For 10 crystals of space group P-4m2 I calculated the volume per atom, minimum optical phonon frequency, Fermi velocity and density of states near the Fermi level with PBEsol, using the unnamed plane-wave code, and collected the results below.

```
crystal	volume per atom (Å³)	min. optical phonon at Γ (cm⁻¹)	mean Fermi velocity (×10⁵ m/s)	DOS within 0.2 eV of the Fermi level (states/eV per atom)
TiAlN2	11.255	251.0	3.133	0.6
VAlN2	10.807	237.4	1.872	0.7
AlRuN2	10.787	186.5	2.548	0.6
Si3C	14.550	178.7	4.039	0.2
WGeC2	12.670	134.6	5.499	0.5
TaNbC2	13.787	128.2	6.055	0.4
ZnCuO2	11.458	104.2	1.936	0.6
ZnCuS2	17.973	93.4	3.483	0.6
Ni2BiBr	20.933	60.1	1.609	0.6
AlSbAs2	27.350	38.1	5.446	0.4
```

Minimum optical phonon frequency and volume per atom tend to move in opposite directions here. The crystals with a higher minimum optical phonon frequency mostly show a smaller volume per atom. This does not hold for Si3C and ZnCuO2, though: the minimum optical phonon frequency of Si3C is higher (178.7 cm⁻¹ compared with 104.2 cm⁻¹), yet its volume per atom is larger than that of ZnCuO2 (14.550 Å³ compared with 11.458 Å³). Splitting the table: 3 crystals contain nitrogen, and their mean minimum optical phonon frequency is 225.0 cm⁻¹, against 105.3 cm⁻¹ for the remaining ones.